For 9 crystals that contain sulfur, I calculated the density and volume per atom with BEEF-vdW in VASP, and the results are in the table below. As for the mean atomic mass, that is taken from the formula rather than calculated.

```
crystal    structure  mean atomic mass (u)  density (g/cm³)  volume per atom (Å³)
ZnS           P6_3mc                 48.72              3.9                  20.5
HgS      zinc blende                116.33              6.9                  27.8
BaS        rock salt                 84.70              4.1                  34.1
TaS2       CdI2 type                 81.69              6.4                  21.1
SnS2       CdI2 type                 60.94              4.0                  25.6
CdS        rock salt                 72.23              5.6                  21.3
ZnS         wurtzite                 48.72              3.9                  20.5
PbS        rock salt                119.63              7.2                  27.8
ScS        rock salt                 38.51              3.6                  17.9
```

Of all the crystals here, PbS has the highest density (7.2 g/cm³) and ScS the lowest (3.6 g/cm³). On the whole, the density rises with the mean atomic mass in this table. Against this, BaS has a higher mean atomic mass than TaS2 (84.70 u against 81.69 u), while its density is lower: 4.1 g/cm³ against 6.4 g/cm³. It may look odd that BaS is less dense than TaS2 when its atoms are heavier. They just take up more room, 34.1 Å³ per atom against 21.1 Å³, and density is mass divided by that volume.